This brief records the formation energy and density calculated for 11 crystals that contain nitrogen. All values came from PBEsol calculations run in VASP 6.6.1.

\begin{tabular}{lrrr}
\hline
crystal & structure & formation energy (eV/atom) & density (g/cm³) \\
\hline
Hf4Ti3N7 & C2/m & -1.9518 & 10.7 \\
Zr4P3N & Pm-3m & -1.3097 & 5.9 \\
ScAl2InN4 & P3m1 & -1.1096 & 4.4 \\
HfTi3CN & Amm2 & -1.0645 & 7.3 \\
Zr2HfRuN2 & Amm2 & -1.0362 & 9.5 \\
NbAlN2 & P-6 & -1.0034 & 5.8 \\
HfMoN & Pm & -0.9767 & 12.0 \\
Sc3B2N5 & I4/mmm & -0.5859 & 3.8 \\
Al2GaInAs3N & Amm2 & -0.2008 & 4.9 \\
Ge5SnN8 & Pm & -0.1052 & 5.4 \\
LiCuPbN2 & P-4m2 & 0.5080 & 7.9 \\
\hline
\end{tabular}

Across the entries, the density and the formation energy varied without a clear pattern between them. Across the table, the formation energy ranged from −1.9518 eV/atom for Hf4Ti3N7 to 0.5080 eV/atom for LiCuPbN2. Averaged over the 4 crystals that contain hafnium, the formation energy was −1.2573 eV/atom, against −0.5438 eV/atom for the rest. Some of the crystals here exist only on paper, and the calculations did not indicate which of them can be made.